The table lists the mean nearest-neighbour distance, Poisson's ratio, elastic constant C12 and Young's modulus of 14 crystals of two elements, calculated with PET-OMAD-S in UPET.

```
crystal    structure  mean nearest-neighbour distance (Å)  Poisson's ratio  C12 (GPa)  Young's modulus (GPa)
BN         rock salt                                1.741             0.13     266.87                    822
CaB6           Pm-3m                                1.860             0.28      10.96                    188
TaN        rock salt                                2.187             0.32     195.79                    403
NbN        rock salt                                2.190             0.29     181.48                    435
BeCu       CsCl type                                2.308             0.29     119.20                    175
Si7Ge           P3m1                                2.357             0.26      54.49                    122
AlCo           P2_13                                2.361             0.31     111.66                    202
CuBr     zinc blende                                2.419             0.41      50.91                     29
Si3Sn          P-4m2                                2.430             0.29      34.52                     91
OsSe2           Pa-3                                2.465             0.24      76.72                    245
W4Mo3         I4/mmm                                2.722             0.33     202.15                    290
SrRh2    cubic Laves                                2.847             0.34     100.41                    118
SrAl2    cubic Laves                                3.063             0.21      24.91                     86
Na3Sb          Fm-3m                                3.227             0.28      19.78                     28
```

The highest Young's modulus in the table belongs to BN, at 822 GPa, and the lowest Young's modulus to Na3Sb, at 28 GPa. Crystals with a higher Young's modulus tend to have a higher elastic constant C12 as well.

A departure from this pattern appears for CaB6 and CuBr. The Young's modulus is higher for CaB6 (188 GPa) than for CuBr (29 GPa), yet the elastic constant C12 is lower for CaB6 (10.96 GPa) than for CuBr (50.91 GPa). The same kind of deviation occurs for OsSe2 and BeCu. OsSe2 shows the higher Young's modulus of the two, 245 GPa compared with 175 GPa. Its elastic constant C12 is still lower than that of BeCu, 76.72 GPa compared with 119.20 GPa. For the 3 crystals that contain nitrogen, the mean Young's modulus is 553 GPa. The remaining crystals average 143 GPa.